**Crystals of space group Ama2: density and mean nearest-neighbour distance**

The table below lists the density and mean nearest-neighbour distance of 10 crystals of space group Ama2, calculated with PET-OMat-S in UPET.

| crystal | density (g/cm³) | mean nearest-neighbour distance (Å) |
|---|---|---|
| MgZnCd2Te4 | 5.018 | 2.763 |
| ZnGa2Te4 | 5.331 | 2.656 |
| MnFeNiPd | 8.736 | 2.569 |
| SiSn | 4.370 | 2.511 |
| Fe2NiSn | 8.779 | 2.491 |
| Al2Ga2SbAs2P | 4.217 | 2.475 |
| GaCuSiSe4 | 4.691 | 2.338 |
| Ta3CN2 | 13.733 | 2.101 |
| Al2GaInN4 | 5.049 | 1.944 |
| CaCO3 | 2.588 | 1.512 |

For density, the extremes are Ta3CN2 with 13.733 g/cm³ and CaCO3 with 2.588 g/cm³. In this set of crystals, the mean nearest-neighbour distance does not follow the density in any clear way. Although the density of MgZnCd2Te4 (5.018 g/cm³) is close to that of Al2GaInN4 (5.049 g/cm³), their mean nearest-neighbour distance differs clearly, at 2.763 Å and 1.944 Å.